For 10 films with (110) faces I calculated the band gap and ionisation energy with LDA, using VASP 6.6.1. The results are in the table. I used structures that had been relaxed beforehand with HSE06.

| crystal | crystal structure | film | band gap (eV) | ionisation energy (eV) |
|---|---|---|---|---|
| Sr2MgSb2(110) | Cmc2_1 | 9.2 Å | 0.73 | 3.3 |
| Mg3BN3(110) | P4/mmm | 4.4 Å | 0.99 | 4.5 |
| Ba2Sn3O8(110) | C2/m | 11.4 Å | 2.01 | 5.2 |
| CuBSe2(110) | I-42d | 5.6 Å | 0.99 | 5.5 |
| CdZnS2(110) | I-42d | 7.9 Å | 1.83 | 6.2 |
| ZrO2(110) | P2_1/c | 10.9 Å | 3.72 | 6.2 |
| HfO2(110) | P2_1/c | 3.6 Å | 3.88 | 6.9 |
| Ca2Ge3O8(110) | C2/m | 15.4 Å | 3.10 | 7.1 |
| ZnMoO4(110) | P2/c | 3.6 Å | 3.19 | 7.9 |
| MgF2(110) | rutile | 16.4 Å | 5.82 | 9.2 |

Crystals with a larger band gap mostly had a higher ionisation energy as well. One exception was ZrO2(110): its band gap was larger than that of Ca2Ge3O8(110) (3.72 eV against 3.10 eV), yet its ionisation energy was lower (6.2 eV against 7.1 eV). The comparison of HfO2(110) with ZnMoO4(110) was one more case that did not follow the trend. The band gap was larger for HfO2(110), at 3.88 eV compared with 3.19 eV for ZnMoO4(110), yet the ionisation energy of HfO2(110) was lower, at 6.9 eV compared with 7.9 eV. MgF2(110) had the largest band gap in the table (5.82 eV), and Sr2MgSb2(110) had the smallest band gap (0.73 eV).